### Point defects in crystals that contain rhodium compared by defect formation energy and maximum shift of a host atom

The table lists the defect formation energy and maximum shift of a host atom of 7 point defects in crystals that contain rhodium. All values were calculated with SevenNet-0 in SevenNet.

| crystal | crystal structure | defect | defect formation energy (eV) | max. shift of a host atom (Å) |
|---|---|---|---|---|
| Al4CuRh | I422 | Rh vacancy, cell of 23 atoms | 2.83 | 0.22 |
| RhRu3 | P-6m2 | Rh vacancy, cell of 35 atoms | 1.75 | 0.10 |
| NaRhO2 | R-3m | O vacancy, cell of 27 atoms | 2.98 | 0.07 |
| Rh3Si2 | P-3m1 | He interstitial, −1% biaxial strain in the (0001) plane, cell of 31 atoms | 0.51 | 0.06 |
| Y2ZnRh | P4/mmm | Rh-on-Zn antisite, cell of 32 atoms | -0.84 | 0.06 |
| Rh2Bi | antifluorite | Rh interstitial, cell of 25 atoms | -0.78 | 0.05 |
| CoRh | R-3m | Co-on-Rh antisite, cell of 32 atoms | -0.33 | 0.04 |

Crystals with a larger maximum shift of a host atom tend to have a higher defect formation energy. An exception is the Rh-on-Zn antisite in Y2ZnRh. Its maximum shift of a host atom of 0.06 Å is larger than the 0.04 Å of the Co-on-Rh antisite in CoRh. Its defect formation energy of -0.84 eV is lower than the -0.33 eV of the Co-on-Rh antisite in CoRh. The maximum shift of a host atom is largest for the Rh vacancy in Al4CuRh, at 0.22 Å, and smallest for the Co-on-Rh antisite in CoRh, at 0.04 Å. All defects are neutral. Their energies refer to atoms exchanged with the pure elements.